# Calculated Young's modulus, lattice parameter a and longitudinal speed of sound for crystals with the Heusler structure that contain ruthenium

Listed below are 16 crystals with the Heusler structure that contain ruthenium with their Young's modulus, lattice parameter a and longitudinal speed of sound, as calculated with PET-MAD-S 1.6 in UPET.

| crystal | Young's modulus (GPa) | a (Å) | longitudinal speed of sound (km/s) |
|---|---|---|---|
| PaInRu2 | 134.2 | 6.6106 | 4.22 |
| LiIn2Ru | 102.6 | 6.4664 | 4.31 |
| TiNbRu2 | 226.1 | 6.2633 | 5.57 |
| RuWMo2 | 171.2 | 6.2530 | 4.75 |
| TiTaRu2 | 217.3 | 6.2495 | 4.90 |
| NbAgRu2 | 163.6 | 6.2247 | 5.11 |
| NbAlRu2 | 288.8 | 6.1581 | 6.29 |
| TaAlRu2 | 305.3 | 6.1489 | 5.69 |
| RuWGe2 | 184.0 | 6.1221 | 4.80 |
| AlRu2Mo | 228.9 | 6.0974 | 5.93 |
| TiAlRu2 | 250.0 | 6.0539 | 6.22 |
| Al2RhRu | 277.5 | 5.9657 | 6.50 |
| Ru2SiGe | 305.1 | 5.9235 | 6.24 |
| AlCuRu2 | 221.9 | 5.9229 | 5.86 |
| Al2NiRu | 276.6 | 5.8426 | 6.84 |
| Al2CoRu | 314.4 | 5.8220 | 7.16 |

- The highest Young's modulus was calculated for Al2CoRu, at 314.4 GPa, and the lowest Young's modulus for LiIn2Ru, at 102.6 GPa.
- The crystals with the higher Young's modulus generally also had the higher longitudinal speed of sound.
- An exception was TaAlRu2: its Young's modulus of 305.3 GPa was higher than the 276.6 GPa of Al2NiRu, yet its longitudinal speed of sound, 5.69 km/s, was lower than that of Al2NiRu, 6.84 km/s.
- The tendency did not hold for RuWGe2 and NbAgRu2 either. Of the two, RuWGe2 had the higher Young's modulus (184.0 GPa, against 163.6 GPa for NbAgRu2), and yet the longitudinal speed of sound of RuWGe2, 4.80 km/s, was lower than the 5.11 km/s of NbAgRu2.
- Averaged over the 8 crystals that contain aluminium, the Young's modulus was 270.4 GPa, and over the rest 188.0 GPa.